## Point defects in crystals that contain selenium: change in volume per atom and distance to the site's neighbours

This page collects 16 point defects in crystals that contain selenium together with their change in volume per atom and distance to the site's neighbours, which we calculated with rev-vdW-DF2 using VASP 6.6.1.

```
crystal     crystal structure                                              defect  change in volume (%)  mean distance to neighbours (Å)
CrWSe4                  P-6m2                           P-doped, cell of 24 atoms                  -1.7                             2.41
GeSb2Se4                  R3m                          Al-doped, cell of 28 atoms                  -0.7                             2.51
W4Se5S3                    Pm                                            12.5% Ta                   0.5                             2.51
WMoSe3S                  P3m1                          As-doped, cell of 24 atoms                   0.0                             2.54
WSeS                     P3m1                                            8.33% As                  -0.4                             2.55
Ga4TeSe3               P6_3mc                                            4.17% Ge                   0.3                             2.58
SnSeS                    P3m1                                             6.67% P                  -0.4                             2.63
Ga4Se3S                  P3m1                                            4.17% Hg                   0.0                             2.64
Sn4SeS7                  P3m1                          As-doped, cell of 36 atoms                  -0.5                             2.71
SnSe2               CdI2 type                          Li-doped, cell of 27 atoms                  -6.8                             2.72
TaWTe2Se2                P3m1                                             12.5% I                  -1.2                             2.77
SnSe                   I4/mmm  6.25% Al, +0.75% biaxial strain in the (001) plane                  -0.4                             2.86
NbMo3Se4S4                 Pm                                            12.5% Sb                   1.7                             2.88
HfSnSe4                 P-3m1                          Br-doped, cell of 24 atoms                   1.3                             2.92
Sb2TeSe2                  R3m                                              25% Bi                  -0.9                             3.03
ZrHfSe4                 P-3m1                          Bi-doped, cell of 36 atoms                   0.5                             3.04
```

Knowing the distance to the site's neighbours of a crystal here does not tell you much about its change in volume per atom, since the two are not related in any obvious way. Of all the crystals in the table, Bi-doped ZrHfSe4 has the largest distance to the site's neighbours at 3.04 Å, while P-doped CrWSe4 has the smallest at 2.41 Å. Splitting the table helps here: the 5 crystals that contain tungsten reach a mean distance to the site's neighbours of 2.56 Å, and the remaining ones 2.77 Å.